## Crystals of space group I4/mmm: density, volume per atom and formation energy

Calculations with r2SCAN in the unnamed code gave density, volume per atom and formation energy for 15 crystals of space group I4/mmm. The results are listed below. The mean atomic mass follows directly from the formula. It was not calculated.

| crystal | density (g/cm³) | volume per atom (Å³) | formation energy (eV/atom) | mean atomic mass (u) |
|---|---|---|---|---|
| Sc2CuO4 | 4.9 | 10.57 | -2.7885 | 31.06 |
| Ca2CuCl2O2 | 3.6 | 16.11 | -2.3268 | 35.23 |
| YC2 | 4.5 | 13.93 | -0.4483 | 37.64 |
| Y2CuO4 | 5.9 | 12.28 | -2.9580 | 43.62 |
| Al4CuMo | 4.2 | 17.50 | -0.2263 | 44.57 |
| Al4CoNiRu2 | 7.1 | 12.47 | -0.6743 | 53.46 |
| La2CuO4 | 6.7 | 14.36 | -2.8705 | 57.91 |
| Al4CuW | 5.6 | 17.60 | -0.1502 | 59.22 |
| Nd2CuO4 | 7.5 | 13.17 | -2.7598 | 59.43 |
| Gd2CuO4 | 8.2 | 12.76 | -2.8677 | 63.15 |
| Lu2CuO4 | 9.7 | 11.71 | -2.8996 | 68.21 |
| Ga7In | 6.6 | 19.05 | 0.1453 | 75.36 |
| AlCuPd2 | 9.3 | 13.57 | -0.6460 | 75.84 |
| Au2Pd | 16.5 | 16.76 | -0.0896 | 166.79 |
| InAu2 | 14.5 | 19.39 | -0.1796 | 169.59 |

Crystals with a higher formation energy mostly have a larger volume per atom as well. Al4CoNiRu2 does not follow this. Its formation energy is higher than that of La2CuO4, -0.6743 eV/atom against -2.8705 eV/atom. Yet its volume per atom is smaller: 12.47 Å³ against 14.36 Å³. The series Sc2CuO4 -2.7885 eV/atom, Y2CuO4 -2.9580 eV/atom, La2CuO4 -2.8705 eV/atom replaces one element by the next one down its group. The formation energy neither rises nor falls all the way.